## Crystals that contain carbon: elastic constant C11, formation energy, density of states near the Fermi level and bulk modulus

Below are the elastic constant C11, formation energy, density of states near the Fermi level and bulk modulus for 10 crystals that contain carbon. All values were calculated with PBE using VASP 6.6.1.

| crystal | C11 (GPa) | formation energy (eV/atom) | DOS within 0.2 eV of the Fermi level (states/eV per atom) | bulk modulus (GPa) |
|---|---|---|---|---|
| Hf4CN3 (Pm-3m) | 570.4 | -1.6139 | 0.262 | 265 |
| TiNbAlC (P-6m2) | 315.3 | -0.6914 | 0.360 | 160 |
| NbC (zinc blende) | 286.1 | -0.0483 | 0.497 | 206 |
| Fe3HgC (Pm-3m) | 244.2 | 0.1996 | 1.195 | 162 |
| ScRu3C (Pm-3m) | 472.1 | -0.2954 | 0.681 | 239 |
| TiVC (R3m) | 311.2 | -0.5586 | 0.889 | 170 |
| TiWC (P3m1) | 447.6 | -0.4974 | 0.328 | 241 |
| Nb2MoCN2 (P-6m2) | 546.2 | -0.6568 | 0.322 | 311 |
| Hf2TiC3 (I4/mmm) | 472.6 | -0.9235 | 0.140 | 238 |
| Co3PbC (Pm-3m) | 301.6 | 0.2378 | 0.772 | 181 |

In most cases, a crystal with a higher density of states near the Fermi level has a lower elastic constant C11. The tendency does not hold for ScRu3C and TiNbAlC: ScRu3C has the higher density of states near the Fermi level, 0.681 states/eV per atom against 0.360 states/eV per atom, but a higher elastic constant C11, 472.1 GPa against 315.3 GPa. Of all the crystals listed, Hf4CN3 has the highest elastic constant C11 (570.4 GPa) and Fe3HgC the lowest (244.2 GPa).